This table lists the formation energy and bulk modulus of 8 crystals of three elements, calculated with SevenNet-l3i5 in SevenNet.

```
crystal   structure  formation energy (eV/atom)  bulk modulus (GPa)
Ni3AuSn2     P6/mmm                     −0.1301              119.72
BaYAs        I4/mmm                     −0.6717               49.68
Zn4Te3S        Pmm2                     −0.5300               49.40
Mn6GeSn      P4/mmm                      0.0321              102.18
Al2AsP        F-43m                     −0.5719               77.59
Zn7HgSe8         Pm                     −0.6335               54.09
Co3NiCu4         Pm                      0.0739              197.66
Co2AsP       Pmn2_1                     −0.4735              158.86
```

The formation energy ranges from −0.6717 eV/atom for BaYAs up to 0.0739 eV/atom for Co3NiCu4. There is a general tendency here: the formation energy is mostly higher where the bulk modulus is higher. Zn7HgSe8 and Zn4Te3S go against the trend. With 54.09 GPa against 49.40 GPa, Zn7HgSe8 has the higher bulk modulus, yet its formation energy of −0.6335 eV/atom is lower than the −0.5300 eV/atom of Zn4Te3S.